The table collects calculated electron affinity, ionisation energy and minimum direct gap for 9 films that contain arsenic. The method was PBEsol, and the program GPAW 26.7.0. The crystal structures had been relaxed beforehand with another method, PBE.

| crystal | crystal structure | film | electron affinity (eV) | ionisation energy (eV) | minimum direct gap (eV) |
|---|---|---|---|---|---|
| AlIn2AsP2(11-20) | P3m1 | 8.3 Å | 4.0 | 5.344 | 1.351 |
| AlAs(110) | – | 10 Å, As at the surface | 4.6 | 5.359 | 1.253 |
| GaInAs2(11-20) | P3m1 | 6.3 Å | 4.4 | 5.273 | 1.238 |
| Al3Ga2As5(100) | – | 8 Å, As at the surface | 4.1 | 5.244 | 1.115 |
| YZnAsO(100) | P4/nmm | 7.9 Å | 2.8 | 3.704 | 0.951 |
| Ga3Sb2As(11-20) | P3m1 | 8.6 Å | 3.9 | 4.598 | 0.876 |
| Tl2Ag2AsCl(100) | Pmn2_1 | 6.9 Å | 3.7 | 4.539 | 0.876 |
| InAs(110) | zinc blende | 10.9 Å | 4.3 | 4.889 | 0.542 |
| CaGa2As2(11-20) | R-3m | 8.1 Å | 3.5 | 3.753 | 0.230 |

Of all the crystals listed, AlAs(110) has the largest electron affinity (4.6 eV) and YZnAsO(100) the smallest (2.8 eV). By and large, ionisation energy and electron affinity rise together in this table, with a higher ionisation energy usually meaning a larger electron affinity. Compare AlIn2AsP2(11-20) with InAs(110). The ionisation energy of AlIn2AsP2(11-20) is 5.344 eV, that of InAs(110) 4.889 eV, and yet the electron affinity of AlIn2AsP2(11-20) (4.0 eV) is smaller than that of InAs(110) (4.3 eV). If we separate the 3 crystals that contain indium from the rest, we find a mean electron affinity of 4.2 eV for them and of 3.8 eV for the others.